Using VASP with CAM-B3LYP, the band gaps of 10 crystals of four elements were calculated, and they are listed in the following table. The calculations used crystal structures that had been relaxed beforehand with PBEsol. The mean atomic mass is taken from the formula, so it is not an output of the calculations.

<table>
<tr><th>crystal</th><th>band gap (eV)</th><th>mean atomic mass (u)</th></tr>
<tr><td>Be2Hg3Se4S (I-4m2)</td><td>3.78</td><td>96.77</td></tr>
<tr><td>LiIn3P2Te2 (P-4m2)</td><td>4.16</td><td>83.57</td></tr>
<tr><td>Lu2NbVO8 (C2)</td><td>7.36</td><td>51.81</td></tr>
<tr><td>In3AgP2Te2 (P-4m2)</td><td>3.30</td><td>96.18</td></tr>
<tr><td>Be2Cd3Se4S (I-4m2)</td><td>5.31</td><td>70.32</td></tr>
<tr><td>KIn3P2Te2 (P-4m2)</td><td>3.68</td><td>87.59</td></tr>
<tr><td>Zn3Be2Se4S (I-4m2)</td><td>6.42</td><td>56.21</td></tr>
<tr><td>Sr2ScBiO6 (R-3)</td><td>6.69</td><td>52.52</td></tr>
<tr><td>NaIn3P2Te2 (P-4m2)</td><td>3.84</td><td>85.57</td></tr>
<tr><td>Ba2ScBiO6 (R-3)</td><td>6.51</td><td>62.46</td></tr>
</table>

Among these crystals, the band gap is largest for Lu2NbVO8 (7.36 eV) and smallest for In3AgP2Te2 (3.30 eV). Crystals with a higher mean atomic mass mostly have a smaller band gap.

Compared with In3AgP2Te2, Be2Hg3Se4S has a higher mean atomic mass (96.77 u against 96.18 u) but a larger band gap (3.78 eV against 3.30 eV), which runs against the trend. Grouping the crystals shows that the 3 which contain oxygen reach a mean band gap of 6.85 eV, against 4.36 eV for the others. Whether all of these crystals can be made is not shown by the calculations, and some exist only on paper.